**Survey of mean nearest-neighbour distance and Poisson's ratio in crystals that contain zirconium**

Using the chgnet package with CHGNet 0.3.0, we computed the mean nearest-neighbour distance and Poisson's ratio for a set of 15 crystals that contain zirconium, listed in the table that follows. The column with the mean atomic mass needs no calculation, since it follows from the chemical formula.

```
crystal            structure  mean atomic mass (u)  mean nearest-neighbour distance (Å)  Poisson's ratio
Sr3Zr2HfO9            P4/mmm                 51.19                               2.2570             0.31
ZrWSi2O8                  Pm                 38.27                               1.8876             0.33
KZr2BiO6              P4/mmm                 52.65                               2.2440             0.34
K4ZrCO6                 Imm2                 29.64                               1.9780             0.35
ZrGeO4                  P2/c                 37.98                               1.9368             0.35
BaZrFe2O6                 R3                 43.62                               2.0753             0.36
ZrHfGe2O8               C222                 45.25                               1.9531             0.39
PbZrO3      cubic perovskite                 69.28                               2.2799             0.39
ZrHfMo2O8               C222                 49.13                               2.0488             0.39
ZrWO4                   P2/c                 56.51                               2.0662             0.41
ZrV                CsCl type                 71.08                               2.8817             0.42
ZrHfNbMoO8                P2                 48.88                               2.0394             0.42
ZrHfTa2O8               C222                 63.30                               2.0405             0.42
ZrZn               CsCl type                 78.30                               2.8893             0.45
ZrAu2                 I4/mmm                161.72                               2.9121             0.46
```

ZrAu2 stands out with the highest Poisson's ratio in the table (0.46), and Sr3Zr2HfO9 has the lowest Poisson's ratio (0.31). As a rule, though not without exceptions, a crystal with a higher mean atomic mass in this table also has a higher Poisson's ratio.

An exception to this trend shows up with Sr3Zr2HfO9 and BaZrFe2O6. Although Sr3Zr2HfO9 has the higher mean atomic mass of the two (51.19 u against 43.62 u), its Poisson's ratio is lower, at 0.31 against 0.36. KZr2BiO6 and ZrHfGe2O8 break the pattern as well: KZr2BiO6 has the higher mean atomic mass (52.65 u against 45.25 u), yet its Poisson's ratio is lower than that of ZrHfGe2O8 (0.34 against 0.39). Of all the crystals, 12 contain oxygen. Their mean Poisson's ratio is 0.37, against 0.44 for the remaining ones.